## Substitution energy and density of states near the Fermi level of point defects in crystals that contain phosphorus

For 9 point defects in crystals that contain phosphorus, the table gives substitution energy and density of states near the Fermi level as calculated with PBE in Quantum ESPRESSO.

```
crystal  crystal structure                                                              defect  substitution energy (eV)  DOS within 0.4 eV of the Fermi level (states/eV per atom)
Ga2PN                 P3m1                                           S-doped, cell of 36 atoms                    −1.260                                                      0.059
InPt5P              P4/mmm                                          Ag-doped, cell of 28 atoms                     1.486                                                      0.327
Ga4P3N               P-43m                                          Se-doped, cell of 32 atoms                    −1.404                                                      0.083
MoP                WC type  Sb-doped, +2% biaxial strain in the (0001) plane, cell of 36 atoms                     2.644                                                      0.448
AlGaPN                Pmm2                                           S-doped, cell of 32 atoms                    −0.835                                                      0.071
SnP                  P-3m1                                          Pb-doped, cell of 36 atoms                     0.152                                                      0.211
Ga3AsPN               P3m1                                          Se-doped, cell of 24 atoms                    −0.069                                                      0.084
In3AsPN               P3m1                                           C-doped, cell of 24 atoms                     1.631                                                      0.150
CsMn2P2             I4/mmm                                          Te-doped, cell of 25 atoms                     1.050                                                      0.691
```

In most cases, the crystals with the higher substitution energy also have the higher density of states near the Fermi level. C-doped In3AsPN and Te-doped CsMn2P2 run against this: C-doped In3AsPN has the higher substitution energy (1.631 eV against 1.050 eV), yet its density of states near the Fermi level is lower (0.150 states/eV per atom against 0.691 states/eV per atom). For the 5 crystals that contain nitrogen, the mean density of states near the Fermi level is 0.089 states/eV per atom. For the rest it is 0.419 states/eV per atom. At 0.691 states/eV per atom, the density of states near the Fermi level of Te-doped CsMn2P2 is the highest in the table. At 0.059 states/eV per atom, that of S-doped Ga2PN is the lowest.